**Crystals that contain indium compared by density, volume per atom, maximum zone-centre phonon frequency without LO shift and minimum optical phonon frequency**

For 7 crystals that contain indium we give the density, volume per atom, maximum zone-centre phonon frequency without LO shift and minimum optical phonon frequency. All values were computed with PBEsol+D3(BJ) using GPAW.

| crystal | density (g/cm³) | volume per atom (Å³) | max. phonon at Γ, no LO shift (cm⁻¹) | min. optical phonon at Γ (cm⁻¹) |
|---|---|---|---|---|
| InAlSb2 (P-4m2) | 5.232 | 30.6 | 318 | 42.56 |
| In2AsP (P-4m2) | 5.377 | 25.9 | 311 | 52.45 |
| AlInAsP (R3m) | 4.397 | 23.4 | 430 | 57.30 |
| GaInP2 (P3m1) | 4.588 | 22.3 | 371 | 56.11 |
| Al2InBP4 (P3m1) | 3.331 | 18.9 | 690 | 46.02 |
| InN (wurtzite) | 7.072 | 15.1 | 580 | 82.39 |
| GaIn3N4 (P-43m) | 6.870 | 14.2 | 633 | 115.10 |

The extremes of volume per atom are InAlSb2 with 30.6 Å³ and GaIn3N4 with 14.2 Å³. There is a general tendency for the maximum zone-centre phonon frequency without LO shift to decrease as the volume per atom increases. Compare InAlSb2 with In2AsP: the volume per atom is 30.6 Å³ and 25.9 Å³ respectively, so InAlSb2 has the larger volume per atom, yet its maximum zone-centre phonon frequency without LO shift is higher (318 cm⁻¹ against 311 cm⁻¹).